## Nitrogen vacancies: density of states near the Fermi level and maximum shift of a host atom

Here are density of states near the Fermi level and maximum shift of a host atom of 9 nitrogen vacancies. Every number comes from a PBE calculation in VASP 6.6.1.

```
crystal    crystal structure                                                               defect  DOS within 0.4 eV of the Fermi level (states/eV per atom)  max. shift of a host atom (Å)
Hf4C3N                  R-3m                                          N vacancy, cell of 31 atoms                                                       0.18                           0.05
AlGa3AsN3               P3m1                            N vacancy (site 3 of 3), cell of 31 atoms                                                       0.19                           0.95
GaInAsN                  R3m  N vacancy, −1% biaxial strain in the (0001) plane, cell of 27 atoms                                                       0.20                           0.57
TaNbN2                    Pm                            N vacancy (site 3 of 6), cell of 23 atoms                                                       0.25                           0.02
ZrHf2CN2                Imm2                            N vacancy (site 2 of 2), cell of 29 atoms                                                       0.27                           0.07
Hf3TiN4                Pm-3m                  N vacancy (next to 4 Hf and 2 Ti), cell of 31 atoms                                                       0.39                           0.03
TiNb2CN2                I4mm                  N vacancy (next to 2 Nb and 4 Ti), cell of 29 atoms                                                       0.41                           0.14
WMoN2                   P3m1                            N vacancy (site 3 of 4), cell of 31 atoms                                                       0.41                           0.08
W3MoN4                    Cm                            N vacancy (next to 6 W), cell of 23 atoms                                                       0.45                           0.04
```

The largest maximum shift of a host atom in the table belongs to the N vacancy in AlGa3AsN3 (0.95 Å), the smallest to the N vacancy in TaNbN2 (0.02 Å). There is no discernible trend of density of states near the Fermi level with maximum shift of a host atom among these entries.